Below are 14 crystals that contain carbon. Their density of states near the Fermi level and volume per atom come from TPSS calculations carried out in VASP 6.6.1. Unlike the other columns, the mean atomic mass comes directly from the formula, not from the calculations.

```
crystal          mean atomic mass (u)  DOS within 0.2 eV of the Fermi level (states/eV per atom)  volume per atom (Å³)
Si2GeC (Pmn2_1)                    35                                                      0.122                14.947
TaWCN (P-6m2)                      98                                                      0.176                10.797
Nb2W3C2N3 (Pm)                     80                                                      0.189                10.645
Si3C (P3m1)                        24                                                      0.221                14.693
NbWCN (Pmma)                       76                                                      0.233                10.643
WSi2C3 (P3m1)                      46                                                      0.277                11.213
TaC (rock salt)                    96                                                      0.315                11.186
TaSiC2 (Pmm2)                      58                                                      0.326                11.575
TaNbC2 (P4/mmm)                    74                                                      0.340                11.323
TiTaCN (P4/mmm)                    64                                                      0.346                10.431
TaNb2CO2 (Cm)                      68                                                      0.524                11.444
ZrHf2AsC (R3m)                    107                                                      0.534                17.688
HfAlC2 (P4/mmm)                    57                                                      0.593                11.496
TiTaCN (P-6m2)                     64                                                      0.636                10.801
```

The highest density of states near the Fermi level belongs to TiTaCN (P-6m2), at 0.636 states/eV per atom. The lowest belongs to Si2GeC, at 0.122 states/eV per atom. In this table, the density of states near the Fermi level and the volume per atom show no clear relation.